Films with (0001) faces and their calculated maximum atomic spin moment and density of states near the Fermi level

Calculations with PBEsol in Quantum ESPRESSO have given us the maximum atomic spin moment and density of states near the Fermi level of 11 films with (0001) faces, which are set out in the table below.

| crystal | crystal structure | film | max. spin moment of an atom (μB) | DOS within 0.2 eV of the Fermi level (states/eV per atom) |
|---|---|---|---|---|
| VSi2(0001) | P6_222 | 8.5 Å | 0.8 | 0.670 |
| Ta5Al6Co9(0001) | – | 10 Å, Al at the surface | 0.2 | 0.785 |
| FeRh(0001) | – | 9 Å, Fe at the surface | 2.8 | 1.614 |
| Co3Ir2(0001) | – | 10 Å, Ir at the surface | 1.8 | 1.060 |
| Fe2Co3(0001) | – | 10 Å, Fe at the surface | 2.4 | 1.147 |
| Li2Mn(0001) | – | 15 Å, Mn at the surface | 4.0 | 0.684 |
| CoRh2Si2(0001) | – | 10 Å, Co at the surface | 0.7 | 0.777 |
| HfTi6In(0001) | – | 9 Å, In at the surface | 0.3 | 1.459 |
| HfTi6Al(0001) | – | 9 Å, Al at the surface | 0.3 | 1.422 |
| TaCo3(0001) | – | 10 Å, Co at the surface | 1.2 | 0.867 |
| FeCo2(0001) | – | 12 Å, Co at the surface | 2.4 | 1.217 |

The maximum atomic spin moment ranges from 0.2 μB for Ta5Al6Co9(0001) up to 4.0 μB for Li2Mn(0001). The density of states near the Fermi level and the maximum atomic spin moment do not appear to be connected in any clear way for these crystals. Taking the mean maximum atomic spin moment separately, we obtain 2.5 μB for the 3 crystals that contain iron and 1.2 μB for all others.